I calculated the mean nearest-neighbour distance and density of 16 crystals of three elements with r2SCAN, using the unnamed plane-wave code, and put the results in the table below. The average atomic mass is fixed by the formula, so it doesn't depend on the calculations.

| crystal | mean nearest-neighbour distance (Å) | mean atomic mass (u) | density (g/cm³) |
|---|---|---|---|
| BiVO4 (Cmmm) | 1.942 | 53.99 | 7.0 |
| AlTlF4 (P4/mmm) | 1.981 | 51.23 | 6.1 |
| GaIn3N4 (R3m) | 2.076 | 58.78 | 6.7 |
| Lu2Zr2O7 (Fd-3m) | 2.124 | 58.58 | 7.6 |
| NaBiO3 (C2/m) | 2.162 | 55.99 | 6.2 |
| BaAuO2 (C2/m) | 2.193 | 91.57 | 8.4 |
| Hf2CN (P-6m2) | 2.263 | 95.75 | 13.2 |
| Ga2CdS4 (I-4) | 2.322 | 54.30 | 3.9 |
| TaAgS3 (Cmcm) | 2.493 | 77.00 | 6.9 |
| Cu2AuSn3 (Cm) | 2.613 | 113.37 | 9.4 |
| Y2Ni2Ge (Immm) | 2.641 | 73.57 | 6.7 |
| In3SbAs2 (Cmc2_1) | 2.679 | 102.68 | 5.6 |
| ZrTi3Re8 (P3m1) | 2.690 | 143.71 | 14.5 |
| TiNb2Ru3 (P4/mmm) | 2.693 | 89.48 | 9.7 |
| InCu6Sn (Fm-3m) | 2.698 | 76.85 | 9.2 |
| MgCd2Te3 (Cmc2_1) | 2.812 | 105.32 | 5.0 |

Of all the entries, MgCd2Te3 comes out with the largest mean nearest-neighbour distance (2.812 Å), while the smallest mean nearest-neighbour distance belongs to BiVO4 (1.942 Å). Crystals with a higher mean atomic mass mostly have a larger mean nearest-neighbour distance as well, though not in every case. It doesn't hold for every pair. For Cu2AuSn3 I get a mean atomic mass of 113.37 u and a mean nearest-neighbour distance of 2.613 Å, for InCu6Sn a mean atomic mass of 76.85 u and a mean nearest-neighbour distance of 2.698 Å, so Cu2AuSn3 has the higher mean atomic mass but its mean nearest-neighbour distance is smaller. A further case is BaAuO2 against Y2Ni2Ge. Although BaAuO2 has the higher mean atomic mass (91.57 u vs. 73.57 u), the mean nearest-neighbour distance of BaAuO2 is smaller than that of Y2Ni2Ge, 2.193 Å vs. 2.641 Å.